## Calculated substitution energy and distance to the site's neighbours, niobium-doped crystals

Below: substitution energy and distance to the site's neighbours for 10 niobium-doped crystals, as calculated with LDA in the unnamed code.

| crystal | crystal structure | defect | substitution energy (eV) | mean distance to neighbours (Å) |
|---|---|---|---|---|
| TaRe | Cmmm | Nb-doped, cell of 32 atoms | 0.08 | 2.7240 |
| TiAlCu2 | Heusler | Nb-doped, cell of 32 atoms | 0.95 | 2.6072 |
| HfB2 | P6/mmm | Nb-doped, cell of 24 atoms | 0.88 | 2.4609 |
| TaAu3Te2S2 | Cmm2 | Nb-doped, −0.8% biaxial strain in the (010) plane, cell of 32 atoms | -0.20 | 2.3266 |
| YTaC2 | R-3m | Nb-doped, cell of 28 atoms | 0.28 | 2.2345 |
| TiTa3C3 | R3m | Nb-doped, cell of 28 atoms | 0.08 | 2.2236 |
| Ta2W2CN3 | Cmm2 | Nb-doped, cell of 32 atoms | -1.91 | 2.2021 |
| Ti5Al2C3 | R-3m | Nb-doped, cell of 40 atoms | 0.24 | 2.1885 |
| MoN | P6_3/mmc | Nb-doped, cell of 32 atoms | -1.60 | 2.1373 |
| ZrTiO4 | I-4m2 | Nb-doped, −1% biaxial strain in the (001) plane, cell of 30 atoms | 1.36 | 1.9767 |

No clear relation between the distance to the site's neighbours and the substitution energy was seen in this table. Nb-doped TiTa3C3 and Nb-doped Ta2W2CN3 had nearly the same distance to the site's neighbours (2.2236 Å and 2.2021 Å) but clearly different values of substitution energy (0.08 eV and -1.91 eV). The largest distance to the site's neighbours in the table was found for Nb-doped TaRe, at 2.7240 Å. The smallest distance to the site's neighbours was that of Nb-doped ZrTiO4, at 1.9767 Å.